All 11 films that contain silicon in the table were run through SIESTA with LDA to obtain their work function and density of states near the Fermi level. Before these calculations, all crystal structures had been relaxed with PBEsol.

| crystal | crystal structure | film | work function (eV) | DOS within 0.2 eV of the Fermi level (states/eV per atom) |
|---|---|---|---|---|
| Zr2Si(101) | I4/mcm | 8.2 Å | 3.1 | 0.87 |
| Ca5Zn4Co6Si10(100) | – | 10 Å, Zn at the surface | 4.0 | 0.60 |
| TiSi(010) | Pnma | 5.4 Å | 4.1 | 0.62 |
| TiPtSi2(100) | Pmn2_1 | 8.0 Å | 4.5 | 0.48 |
| NiSi2(111) | fluorite | 9.3 Å | 4.6 | 0.34 |
| NiPdSiGe(100) | Pmn2_1 | 6.9 Å | 4.7 | 0.40 |
| TiSi2(010) | Fddd | 6.1 Å | 4.7 | 0.63 |
| Ni2Pd3PtSi3(010) | Amm2 | 5.3 Å | 4.8 | 0.34 |
| NiPtSi2(100) | Pmn2_1 | 5.2 Å | 4.8 | 0.43 |
| NiSi(001) | P2_13 | 11.2 Å | 4.8 | 0.35 |
| Ni4SiGe(100) | Pmn2_1 | 3.7 Å | 4.9 | 0.98 |

At the top of the range sits Ni4SiGe(100), with a work function of 4.9 eV. Zr2Si(101) is at the bottom with 3.1 eV. Knowing the work function of a crystal here says little about its density of states near the Fermi level. Mean work function: 4.8 eV for the 6 crystals that contain nickel, 4.1 eV for all others.